### Minimum direct gap and effective hole mass of crystals that contain magnesium

In this section I turn to 9 crystals that contain magnesium. Their minimum direct gap and effective hole mass, as listed below, come from calculations with GLLB-SC that I carried out in GPAW. The crystal structures used here had previously been relaxed with PBEsol.

```
crystal            minimum direct gap (eV)  hole mass (mₑ)
Mg2SiGeN4 (P2_1)                      5.81           1.934
BaMg2As2 (P-3m1)                      2.91           0.331
MgZn5Te2S4 (P3m1)                     0.92           0.437
MgCu2SnS4 (I-4)                       1.51           0.447
BaMg2Bi2 (P-3m1)                      1.57           0.174
MgS (wurtzite)                        6.30           0.789
MgF2 (rutile)                        12.68           2.520
MgGeAs2 (Pna2_1)                      1.70           0.259
Mg3CdSe3S (R3m)                       3.94           0.570
```

A larger minimum direct gap goes, in most cases, with a larger effective hole mass. I note an exception in BaMg2As2 and MgCu2SnS4. Although BaMg2As2 has a larger minimum direct gap (2.91 eV) than MgCu2SnS4 (1.51 eV), its effective hole mass of 0.331 mₑ is smaller than the 0.447 mₑ found for MgCu2SnS4. A further exception concerns BaMg2Bi2 and MgZn5Te2S4: BaMg2Bi2 has the larger minimum direct gap (1.57 eV against 0.92 eV), yet its effective hole mass of 0.174 mₑ is smaller than the 0.437 mₑ of MgZn5Te2S4. The minimum direct gap ranges from 0.92 eV for MgZn5Te2S4 to 12.68 eV for MgF2.